We calculated the formation energy and band gap of 11 crystals that contain oxygen with PBEsol in Quantum ESPRESSO and list the results below. Unlike the other columns, the mean atomic mass comes from the formula, not from the calculations. With PBEsol, calculated band gaps are usually smaller than the measured values.

| crystal | structure | mean atomic mass (u) | formation energy (eV/atom) | band gap (eV) |
|---|---|---|---|---|
| Ca2Cu3O5 | Immm | 35.1 | -1.552 | 0.0 |
| LiMoO3 | R-3c | 30.2 | -2.122 | 0.0 |
| Sr2TiMoO6 | I4/m | 41.5 | -2.902 | 0.0 |
| AgAuO2 | R-3m | 84.2 | 0.094 | 0.0 |
| Mg2Mn3O8 | C2/m | 26.3 | -2.119 | 0.8 |
| SrCaSn2O6 | Amm2 | 46.1 | -2.197 | 1.4 |
| Na2ZrMoO6 | R3 | 32.9 | -2.453 | 2.0 |
| BaSrTi2O6 | Imm2 | 41.7 | -3.245 | 2.0 |
| Sr2ZrTiO6 | Fm-3m | 41.0 | -3.311 | 2.4 |
| Zr2HfGeO8 | C222 | 46.8 | -3.033 | 3.7 |
| CaHfO2F2 | R3m | 48.1 | -3.657 | 4.7 |

Crystals with a larger band gap tend to have a lower formation energy. The trend does not hold for Mg2Mn3O8 relative to Sr2TiMoO6. The band gap is larger for Mg2Mn3O8 (0.8 eV) than for Sr2TiMoO6 (0.0 eV), while the formation energy is higher for Mg2Mn3O8 (-2.119 eV/atom) than for Sr2TiMoO6 (-2.902 eV/atom).